**Point defects in crystals that contain carbon: change in volume per atom and density of states near the Fermi level**

The table lists the change in volume per atom and density of states near the Fermi level of 12 point defects in crystals that contain carbon, calculated with PBE+D3(BJ) in CP2K 2026.2.

```
crystal      crystal structure                                                            defect  change in volume (%)  DOS within 0.4 eV of the Fermi level (states/eV per atom)
SnGeSiC                    R3m                                        As-doped, cell of 28 atoms                −0.605                                                      0.131
Si5Ge2C3                 I-4m2                                                           6.67% N                 0.313                                                      0.214
Si3Ge4Sn3C2               Pmm2                                                          12.5% As                 0.361                                                      0.156
SiC                     I4/mmm  B-doped, +2% biaxial strain in the (001) plane, cell of 32 atoms                 0.716                                                      0.163
Si4PbC5                    R3m                                        Ge-doped, cell of 40 atoms                 0.802                                                      0.032
Si2Ge2C                    R3m                                                            25% Ga                 0.854                                                      0.190
Ge3C                      P3m1                                        Bi-doped, cell of 32 atoms                 1.288                                                      0.236
LiC6                    P6/mmm                                                           5.56% B                 2.398                                                      0.145
Si3GeC2                   P3m1                                        Bi-doped, cell of 24 atoms                 2.696                                                      0.163
Si3Ge2C                  I-4m2                                         P-doped, cell of 30 atoms                 3.263                                                      0.141
Si2Ge3C                   P3m1                                        Sb-doped, cell of 24 atoms                 3.352                                                      0.140
Si2GeC                      Cm                                                             25% N                 5.278                                                      0.153
```

Here the change in volume per atom shows no consistent relation to the density of states near the Fermi level. The change in volume per atom is largest for Si2GeC with 25% N (5.278 %) and smallest for As-doped SnGeSiC (−0.605 %). The density of states near the Fermi level hardly differs between Si3Ge4Sn3C2 with 12.5% As (0.156 states/eV per atom) and Si2GeC with 25% N (0.153 states/eV per atom), while the change in volume per atom does: 0.361 % against 5.278 %.